Calculated density of states near the Fermi level, band gap and surface energy for films that contain arsenic

For 14 films that contain arsenic, the density of states near the Fermi level, band gap and surface energy were calculated with PBE, using VASP, and are listed in the table.

```json
[
  {"crystal": "TiSnAs2Te2(100)", "crystal structure": "Imm2", "film": "7.3 Å", "DOS within 0.2 eV of the Fermi level (states/eV per atom)": 0.37, "band gap (eV)": 0.000, "surface energy (J/m²)": 0.18},
  {"crystal": "AlAs(001)", "crystal structure": "rock salt", "film": "10.6 Å", "DOS within 0.2 eV of the Fermi level (states/eV per atom)": 0.37, "band gap (eV)": 0.000, "surface energy (J/m²)": 0.32},
  {"crystal": "CuSnAs2(110)", "crystal structure": "I-42d", "film": "8.2 Å", "DOS within 0.2 eV of the Fermi level (states/eV per atom)": 0.45, "band gap (eV)": 0.000, "surface energy (J/m²)": 0.55},
  {"crystal": "AgAs2(001)", "crystal structure": "Pnnm", "film": "4.5 Å", "DOS within 0.2 eV of the Fermi level (states/eV per atom)": 0.56, "band gap (eV)": 0.000, "surface energy (J/m²)": 0.60},
  {"crystal": "Ba2AuPtAs2(11-20)", "crystal structure": "P-6m2", "film": "8.9 Å", "DOS within 0.2 eV of the Fermi level (states/eV per atom)": 0.60, "band gap (eV)": 0.000, "surface energy (J/m²)": 0.64},
  {"crystal": "PtAs2(11-20)", "crystal structure": "CdI2 type", "film": "9.0 Å", "DOS within 0.2 eV of the Fermi level (states/eV per atom)": 0.59, "band gap (eV)": 0.000, "surface energy (J/m²)": 0.73},
  {"crystal": "BaNiCuAs2(100)", "crystal structure": "I-4m2", "film": "6.3 Å", "DOS within 0.2 eV of the Fermi level (states/eV per atom)": 0.84, "band gap (eV)": 0.000, "surface energy (J/m²)": 0.73},
  {"crystal": "NaCuAs(11-20)", "crystal structure": "P6_3/mmc", "film": "8.1 Å", "DOS within 0.2 eV of the Fermi level (states/eV per atom)": 1.01, "band gap (eV)": 0.000, "surface energy (J/m²)": 0.74},
  {"crystal": "BaMn2As2(101)", "crystal structure": "I4/mmm", "film": "7.5 Å", "DOS within 0.2 eV of the Fermi level (states/eV per atom)": 0.68, "band gap (eV)": 0.000, "surface energy (J/m²)": 0.82},
  {"crystal": "LaNi2As2(100)", "crystal structure": "P4/nmm", "film": "8.5 Å", "DOS within 0.2 eV of the Fermi level (states/eV per atom)": 0.71, "band gap (eV)": 0.000, "surface energy (J/m²)": 0.94},
  {"crystal": "AlNiPtAs(100)", "crystal structure": "Pmn2_1", "film": "3.7 Å", "DOS within 0.2 eV of the Fermi level (states/eV per atom)": 0.54, "band gap (eV)": 0.000, "surface energy (J/m²)": 1.00},
  {"crystal": "MoAs(100)", "crystal structure": "Pnma", "film": "6.1 Å", "DOS within 0.2 eV of the Fermi level (states/eV per atom)": 0.81, "band gap (eV)": 0.000, "surface energy (J/m²)": 1.91},
  {"crystal": "TaNb3AsP3(010)", "crystal structure": "Cm", "film": "6.7 Å", "DOS within 0.2 eV of the Fermi level (states/eV per atom)": 0.61, "band gap (eV)": 0.000, "surface energy (J/m²)": 2.46},
  {"crystal": "TaNbAsP(010)", "crystal structure": "Imm2", "film": "5.2 Å", "DOS within 0.2 eV of the Fermi level (states/eV per atom)": 0.99, "band gap (eV)": 0.000, "surface energy (J/m²)": 2.52}
]
```

- As a rule, the surface energy is higher where the density of states near the Fermi level is higher, though the trend is not strict.
- The trend does not hold for NaCuAs(11-20) and TaNb3AsP3(010). Although NaCuAs(11-20) has a higher density of states near the Fermi level (1.01 states/eV per atom versus 0.61 states/eV per atom), its surface energy is lower, at 0.74 J/m² compared with 2.46 J/m².
- BaNiCuAs2(100) and AlNiPtAs(100) likewise depart from the pattern. The density of states near the Fermi level is higher for BaNiCuAs2(100) (0.84 states/eV per atom) than for AlNiPtAs(100) (0.54 states/eV per atom), whereas the surface energy is lower for BaNiCuAs2(100) (0.73 J/m²) than for AlNiPtAs(100) (1.00 J/m²).